Here we collect the density of states near the Fermi level, mean nearest-neighbour distance and maximum zone-centre phonon frequency without LO shift of 8 crystals of two elements. Every value was calculated with TPSS, using VASP.

```
crystal,structure,DOS within 0.2 eV of the Fermi level (states/eV per atom),mean nearest-neighbour distance (Å),"max. phonon at Γ, no LO shift (cm⁻¹)"
ScN,rock salt,0.02,2.256,316.73
HfC,rock salt,0.14,2.320,440.22
LaBi,rock salt,0.15,3.317,106.95
CdAg,CsCl type,0.26,2.895,139.51
Al2Pd,antifluorite,0.38,2.561,278.63
AgMo3,Cu3Au type,0.60,2.811,242.53
VN,rock salt,0.84,2.056,416.99
CeN,rock salt,1.20,2.517,319.84
```

No crystal here goes above the mean nearest-neighbour distance of LaBi, which is 3.317 Å, or below that of VN, which is 2.056 Å. The mean nearest-neighbour distance and the maximum zone-centre phonon frequency without LO shift mostly pull in opposite directions here: a larger mean nearest-neighbour distance usually comes with a lower maximum zone-centre phonon frequency without LO shift. HfC goes against this: its mean nearest-neighbour distance is larger than that of ScN (2.320 Å against 2.256 Å), yet its maximum zone-centre phonon frequency without LO shift is higher (440.22 cm⁻¹ against 316.73 cm⁻¹).